Here we have 6 crystals of space group P1 that contain nitrogen, and for each one the transverse speed of sound, density, lattice parameter c and lattice parameter b were calculated with PBE, using the unnamed code.

| crystal | transverse speed of sound (km/s) | density (g/cm³) | c (Å) | b (Å) |
|---|---|---|---|---|
| Y2Al2GaInN6 | 3.42 | 5.005 | 5.9799 | 5.97 |
| Zn4SiGe3N8 | 3.81 | 5.340 | 6.4024 | 5.50 |
| Zn4Si3GeN8 | 4.17 | 4.819 | 6.3097 | 5.41 |
| Al3GaIn2N6 | 4.20 | 5.191 | 5.6957 | 5.69 |
| TiSi2GeN4O2 | 4.29 | 3.180 | 5.5441 | 5.51 |
| Si9Ge3N16 | 5.69 | 3.683 | 7.9437 | 7.92 |

If you sort by transverse speed of sound, the densities tend to drop as you go, so a higher transverse speed of sound mostly goes with a lower density. Compare Zn4SiGe3N8 with Y2Al2GaInN6. The transverse speed of sound is higher for Zn4SiGe3N8 (3.81 km/s against 3.42 km/s), but the density of Zn4SiGe3N8 is higher (5.340 g/cm³ against 5.005 g/cm³). Of all the crystals here, the transverse speed of sound is highest for Si9Ge3N16 (5.69 km/s) and lowest for Y2Al2GaInN6 (3.42 km/s).

These calculations don't tell us whether all of these crystals can actually be made, and some of them exist only on paper.